For 14 crystals of three elements, the volume per atom and density below were calculated with PET-OMat-S+D3(BJ) in UPET. Unlike the other columns, the mean atomic mass comes from the formula, not from the calculations.

\begin{tabular}{lrrr}
\hline
crystal & mean atomic mass (u) & volume per atom (Å³) & density (g/cm³) \\
\hline
MgSiN2 (R3m) & 20.10 & 10.8 & 3.096 \\
Al6PN5 (P-6m2) & 21.91 & 16.6 & 2.189 \\
CsMgF3 (cubic perovskite) & 42.84 & 15.0 & 4.738 \\
NbCl3O (P-42\_1m) & 43.05 & 23.4 & 3.049 \\
Zn3CdS4 (P3m1) & 54.60 & 20.8 & 4.358 \\
TaSbO5 (I4mm) & 54.67 & 18.7 & 4.863 \\
Be3CdSe4 (P-43m) & 56.92 & 19.4 & 4.860 \\
HfTiS4 (P2/m) & 59.10 & 19.9 & 4.934 \\
Zn2SeS (P6\_3mc) & 60.45 & 21.0 & 4.770 \\
ZnAl2Se4 (spinel) & 62.18 & 21.0 & 4.915 \\
ScNiSb (half-Heusler) & 75.14 & 18.2 & 6.840 \\
Ga3InAs4 (Cm) & 77.96 & 24.3 & 5.318 \\
Ga3InTe4 (P3m1) & 104.30 & 31.1 & 5.574 \\
BiIO (P4/nmm) & 117.29 & 24.1 & 8.073 \\
\hline
\end{tabular}

- The volume per atom ranges from 10.8 Å³ for MgSiN2 to 31.1 Å³ for Ga3InTe4.
- Where the mean atomic mass is higher, the volume per atom tends to be larger as well.
- ScNiSb breaks this tendency: its mean atomic mass is higher than that of NbCl3O (75.14 u against 43.05 u), yet its volume per atom is smaller (18.2 Å³ against 23.4 Å³).
- The mean atomic mass of CsMgF3, 42.84 u, is close to that of NbCl3O, 43.05 u. The volume per atom is not: 15.0 Å³ for CsMgF3, 23.4 Å³ for NbCl3O.